Below are 6 crystals that contain platinum with their Fermi velocity, elastic constant C12 and elastic constant C11, each calculated with r2SCAN using VASP.

| crystal | structure | mean Fermi velocity (×10⁵ m/s) | C12 (GPa) | C11 (GPa) |
|---|---|---|---|---|
| Pt3Ru | Cu3Au type | 3.451 | 234.6 | 396.2 |
| ZrPt3 | Cu3Au type | 3.890 | 180.9 | 366.9 |
| CoPtSi | half-Heusler | 6.623 | 139.8 | 384.0 |
| MnPt | CsCl type | 7.362 | 229.2 | 79.4 |
| PtSn | CsCl type | 7.510 | 135.5 | 146.2 |
| PtRhSi | half-Heusler | 9.284 | 130.3 | 438.2 |

The table shows a tendency for the elastic constant C12 to be lower when the Fermi velocity is higher. Compared with ZrPt3, MnPt has a higher Fermi velocity (7.362 ×10⁵ m/s against 3.890 ×10⁵ m/s) and still an elastic constant C12 that is higher (229.2 GPa against 180.9 GPa). The Fermi velocity ranges from 3.451 ×10⁵ m/s for Pt3Ru to 9.284 ×10⁵ m/s for PtRhSi.